**Distance to the site's neighbours, maximum atomic spin moment and change in volume per atom for point defects in crystals that contain oxygen**

The distance to the site's neighbours, maximum atomic spin moment and change in volume per atom given here for 12 point defects in crystals that contain oxygen come from HISS calculations in the unnamed code.

```
crystal	crystal structure	defect	mean distance to neighbours (Å)	max. spin moment of an atom (μB)	change in volume (%)
HfO2	P4_2/nmc	25% Co	1.790	3.3	-1.6
YTaO4	C2/c	12.5% Mo	1.858	0.6	-0.1
Ga2O3	C2/m	25% Ni	1.947	0.9	-2.4
TiO2	Pnma	6.25% Sb	1.959	0.4	1.3
LaNbO4	I4_1/a	Hf-doped, cell of 48 atoms	1.970	0.2	0.2
BiFeO3	R3c	Cr-doped, cell of 40 atoms	2.099	4.1	-3.2
CaTiGeO5	C2/c	P-doped, cell of 32 atoms	2.154	0.4	4.4
CaVO2	C2/m	Ti-doped, cell of 32 atoms	2.223	2.4	0.4
Ta2O5	Pmmn	5% As	2.402	0.5	4.6
GdTaO4	C2/c	Cl-doped, cell of 24 atoms	2.421	6.9	5.7
SiO2	C2/c	2.78% Br	2.538	0.1	5.4
SrZrO3	Pnma	8.33% P	2.543	0.5	7.9
```

- Crystals with a larger change in volume per atom mostly have a larger distance to the site's neighbours.
- YTaO4 with 12.5% Mo is an exception: its change in volume per atom is larger than that of Cr-doped BiFeO3 (-0.1 % against -3.2 %), yet its distance to the site's neighbours is smaller (1.858 Å against 2.099 Å).
- Of these crystals, SrZrO3 with 8.33% P has the largest distance to the site's neighbours, at 2.543 Å, and HfO2 with 25% Co the smallest distance to the site's neighbours, at 1.790 Å.